The table lists the volume per atom and Young's modulus of 14 crystals that contain tantalum, calculated with PBEsol in the unnamed code.

\begin{tabular}{lrr}
\hline
crystal & volume per atom (Å³) & Young's modulus (GPa) \\
\hline
Ta6CN2 (P312) & 13.2 & 408.76 \\
ScTaC2 (R-3m) & 11.4 & 440.75 \\
Ca2TaAlO6 (Fm-3m) & 11.2 & 275.15 \\
TiTaV2Ge2 (P4mm) & 14.8 & 132.01 \\
Ba2ZrTaO6 (Fm-3m) & 14.0 & 237.40 \\
Ta2SeSN2 (P4mm) & 13.1 & 170.89 \\
TaAlCoRu (P4mm) & 13.6 & 251.48 \\
Zr2TaC2N (P-3m1) & 11.8 & 467.08 \\
Ta2WC3 (Cmcm) & 10.7 & 574.85 \\
TaNb6 (I4/mmm) & 17.5 & 92.18 \\
TaNbCN (Pmm2) & 10.9 & 489.29 \\
RbLiTaNbO6 (R3m) & 12.8 & 121.07 \\
TaWSiC (Pmm2) & 13.4 & 258.24 \\
TaNbAl2O8 (Cm) & 11.8 & 210.23 \\
\hline
\end{tabular}

The Young's modulus and the volume per atom mostly move in opposite directions: crystals with a higher Young's modulus usually show a smaller volume per atom. Ba2ZrTaO6 and RbLiTaNbO6 depart from this pattern. The Young's modulus is higher for Ba2ZrTaO6 (237.40 GPa) than for RbLiTaNbO6 (121.07 GPa), yet the volume per atom of Ba2ZrTaO6, at 14.0 Å³, is larger than the 12.8 Å³ found for RbLiTaNbO6. The comparison of Ta6CN2 with TaNbAl2O8 gives one more exception. The Young's modulus is higher for Ta6CN2 (408.76 GPa) than for TaNbAl2O8 (210.23 GPa), whereas Ta6CN2's volume per atom of 13.2 Å³ is larger than the 11.8 Å³ found for TaNbAl2O8. The Young's modulus ranges from 92.18 GPa for TaNb6 to 574.85 GPa for Ta2WC3.